### Computed minimum direct gap, volume per atom and density across crystals of space group P4/nmm

Calculations with LAK in VASP give the minimum direct gap, volume per atom and density shown here. The set holds 14 crystals of space group P4/nmm. The formula fixes the mean atomic mass. It is not an output of the calculations.

| crystal | mean atomic mass (u) | minimum direct gap (eV) | volume per atom (Å³) | density (g/cm³) |
|---|---|---|---|---|
| KMgP | 31.46 | 2.7 | 24.6 | 2.121 |
| KMgSb | 61.72 | 1.7 | 32.3 | 3.170 |
| SrIBr | 98.14 | 3.5 | 39.4 | 4.139 |
| NaZnAs | 54.43 | 1.1 | 20.6 | 4.398 |
| KMnBi | 101.01 | 0.7 | 33.0 | 5.083 |
| LaClO | 63.45 | 4.7 | 20.2 | 5.222 |
| LaIO | 93.94 | 4.0 | 28.2 | 5.541 |
| BaZnAsF | 74.16 | 0.8 | 22.2 | 5.548 |
| CsMnBi | 132.28 | 0.7 | 38.8 | 5.657 |
| BaZnNF | 58.93 | 2.1 | 16.6 | 5.912 |
| LaOF | 57.97 | 5.0 | 16.3 | 5.922 |
| PbIF | 117.70 | 2.3 | 28.4 | 6.893 |
| PbClF | 87.22 | 4.0 | 20.8 | 6.965 |
| Pb2SeS | 131.36 | 1.1 | 29.7 | 7.334 |

Compare the two ends. SrIBr shows the largest volume per atom, 39.4 Å³. LaOF shows the smallest volume per atom, 16.3 Å³. Look at mean atomic mass and volume per atom side by side. A higher mean atomic mass usually comes with a larger volume per atom. One exception is LaClO compared with KMgP. The mean atomic mass of LaClO is higher (63.45 u against 31.46 u). Its volume per atom, 20.2 Å³, is still smaller than the 24.6 Å³ of KMgP. Group the crystals by whether they contain fluorine. There are 5 that do, with a mean volume per atom of 20.9 Å³. The others have a mean of 29.6 Å³.